Calculated mean nearest-neighbour distance and density for a set of crystals of three elements

For 16 crystals of three elements, mean nearest-neighbour distance and density were calculated with PET-MAD-S 1.6+D3(BJ) in UPET and are tabulated below. Mean atomic masses are taken from the formulas rather than computed.

| crystal | structure | mean nearest-neighbour distance (Å) | mean atomic mass (u) | density (g/cm³) |
|---|---|---|---|---|
| CsAs4F13 | I-4 | 1.866 | 38 | 3.829 |
| HgIF | P-4m2 | 2.516 | 115 | 7.184 |
| AlBN2 | P-6m2 | 1.652 | 16 | 2.139 |
| MgZnO2 | R3m | 1.960 | 30 | 4.325 |
| Cd8Te3Se5 | Cm | 2.679 | 105 | 5.683 |
| Be2TeSe | P-4m2 | 2.299 | 56 | 4.791 |
| CdHg4Se5 | R3m | 2.661 | 131 | 7.474 |
| W3MoS8 | Imm2 | 2.405 | 75 | 6.989 |
| AlGaCl6 | C2 | 2.331 | 39 | 2.864 |
| MoTeSe | P3m1 | 2.610 | 101 | 7.273 |
| MgCdF4 | Cmmm | 2.026 | 35 | 4.557 |
| TeH2O3 | P1 | 1.251 | 30 | 4.545 |
| Bi3Te2Se | P3m1 | 3.041 | 160 | 8.045 |
| ZrSnO4 | Cmmm | 2.068 | 46 | 6.103 |
| Bi2S2O | P4/nmm | 2.498 | 100 | 7.642 |
| K5NaS3 | P-62m | 2.941 | 35 | 1.874 |

Mean nearest-neighbour distance and mean atomic mass tend to increase together across the table. The trend does not hold for K5NaS3 and W3MoS8: with a larger mean nearest-neighbour distance (2.941 Å against 2.405 Å), K5NaS3 has a lower mean atomic mass (35 u against 75 u).